This table holds calculated mean nearest-neighbour distance and density for 12 crystals of space group P4/mmm. The method was PBEsol, and the program was Quantum ESPRESSO. The mean atomic masses are fixed by the formulas and were not calculated.

| crystal | mean nearest-neighbour distance (Å) | density (g/cm³) | mean atomic mass (u) |
|---|---|---|---|
| CsKH2 | 2.987 | 2.7 | 44 |
| CsKCl2 | 3.313 | 2.8 | 61 |
| CsRbClF | 3.094 | 3.4 | 68 |
| LiAgCl2 | 2.671 | 4.0 | 46 |
| Ge2SeS | 2.727 | 5.2 | 64 |
| ZrTi | 3.005 | 5.9 | 70 |
| AlTlF4 | 1.984 | 6.1 | 51 |
| Sr2NbBiO6 | 2.219 | 6.3 | 57 |
| BaPd2P2 | 2.620 | 6.8 | 82 |
| NbInN2 | 2.218 | 8.4 | 59 |
| CoCu5 | 2.482 | 9.4 | 63 |
| TaRu | 2.726 | 15.1 | 141 |

The mean nearest-neighbour distance is largest for CsKCl2 and smallest for AlTlF4. Mean nearest-neighbour distance and density tend to move in opposite directions in this table.

The tendency fails for TaRu and AlTlF4: mean nearest-neighbour distance 2.726 Å against 1.984 Å, density 15.1 g/cm³ against 6.1 g/cm³. The crystal with the larger mean nearest-neighbour distance, TaRu, has the higher density. The mean nearest-neighbour distance hardly separates Ge2SeS (2.727 Å) from TaRu (2.726 Å). Their densities, 5.2 g/cm³ and 15.1 g/cm³, are clearly apart.